Below you'll find the longitudinal speed of sound, bulk modulus and Poisson's ratio of 16 crystals of space group C2/m that contain oxygen. Everything was calculated in LAMMPS at the rigid-ion Morse level.

| crystal | longitudinal speed of sound (km/s) | bulk modulus (GPa) | Poisson's ratio |
|---|---|---|---|
| MgTiO3 | 7.340 | 138.4 | 0.3757 |
| MgZnSiO4 | 6.676 | 115.7 | 0.3126 |
| Mg4ZrGeO8 | 7.616 | 150.7 | 0.3123 |
| Al2O3 | 9.521 | 218.3 | 0.3117 |
| Mg4ZrTiO8 | 7.837 | 145.7 | 0.3099 |
| Mg4SiSnO8 | 7.575 | 146.7 | 0.3083 |
| ScAlO3 | 9.148 | 192.3 | 0.3071 |
| Zr3GeO8 | 8.798 | 262.5 | 0.2970 |
| GeO2 | 7.965 | 221.9 | 0.2841 |
| BaZr2O5 | 6.338 | 128.6 | 0.2795 |
| SiGe2SnO8 | 8.775 | 266.7 | 0.2774 |
| Ti2SiGeO8 | 9.784 | 259.6 | 0.2723 |
| SrCa4O5 | 6.993 | 107.9 | 0.2677 |
| GeSn3O8 | 7.620 | 228.6 | 0.2673 |
| Ti3GeO8 | 9.528 | 239.3 | 0.2571 |
| Mg4NiO5 | 8.669 | 173.0 | 0.2502 |

There's a general trend here: the higher the bulk modulus, the higher the longitudinal speed of sound, more or less. SiGe2SnO8 and Al2O3 don't follow the trend. The bulk modulus of SiGe2SnO8 is 266.7 GPa, that of Al2O3 218.3 GPa, yet SiGe2SnO8 has the lower longitudinal speed of sound: 8.775 km/s against 9.521 km/s.

Calculations like these don't tell us whether all of these crystals can actually be made. Some of them exist only on paper.